Results for sheets that contain selenium: minimum direct gap and electron affinity

Listed here are the minimum direct gap and electron affinity of 9 sheets that contain selenium. Each value was computed with PBE in GPAW. All calculations start from structures relaxed with PBEsol.

```json
[
  {"crystal": "MgIn2Se4", "minimum direct gap (eV)": 0.860, "electron affinity (eV)": 4.232},
  {"crystal": "WMoSe2S2", "minimum direct gap (eV)": 1.746, "electron affinity (eV)": 3.715},
  {"crystal": "NbHgSeS2", "minimum direct gap (eV)": 1.384, "electron affinity (eV)": 4.586},
  {"crystal": "ZrSn2Se6", "minimum direct gap (eV)": 0.828, "electron affinity (eV)": 5.497},
  {"crystal": "Sn4TeSe4S3", "minimum direct gap (eV)": 0.749, "electron affinity (eV)": 5.209},
  {"crystal": "Pt2SnSe6", "minimum direct gap (eV)": 1.348, "electron affinity (eV)": 4.367},
  {"crystal": "Bi2Se3", "minimum direct gap (eV)": 1.227, "electron affinity (eV)": 4.403},
  {"crystal": "Sc2Te2Se", "minimum direct gap (eV)": 0.877, "electron affinity (eV)": 4.930},
  {"crystal": "In2Se3", "minimum direct gap (eV)": 1.357, "electron affinity (eV)": 4.101}
]
```

- The minimum direct gap and the electron affinity tend to run opposite. A larger minimum direct gap usually comes with a smaller electron affinity.
- An exception is NbHgSeS2. It has a larger minimum direct gap than MgIn2Se4 (1.384 eV and 0.860 eV), yet a larger electron affinity (4.586 eV and 4.232 eV).
- The electron affinity ranges from 3.715 eV for WMoSe2S2 to 5.497 eV for ZrSn2Se6.